### Crystals of space group P3_221: density and volume per atom

Calculations with PBE in VASP gave the density and volume per atom listed here for 8 crystals of space group P3_221. Mean atomic masses come from the formulas, not from the calculations.

```
crystal  density (g/cm³)  mean atomic mass (u)  volume per atom (Å³)
LiCl                 1.7                  21.2                  20.3
B                    2.3                  10.8                   7.9
Al                   2.7                  27.0                  16.4
C                    3.1                  12.0                   6.4
Ge                   5.2                  72.6                  23.4
V                    6.1                  50.9                  13.8
CoO                  6.6                  37.5                   9.5
Sb                   6.7                 121.8                  30.1
```

The volume per atom is largest for Sb (30.1 Å³) and smallest for C (6.4 Å³). The volume per atom and the mean atomic mass tend to rise together: a larger volume per atom usually goes with a higher mean atomic mass. LiCl and V go against this tendency. The volume per atom of LiCl is larger (20.3 Å³ against 13.8 Å³), yet its mean atomic mass is lower: 21.2 u against 50.9 u.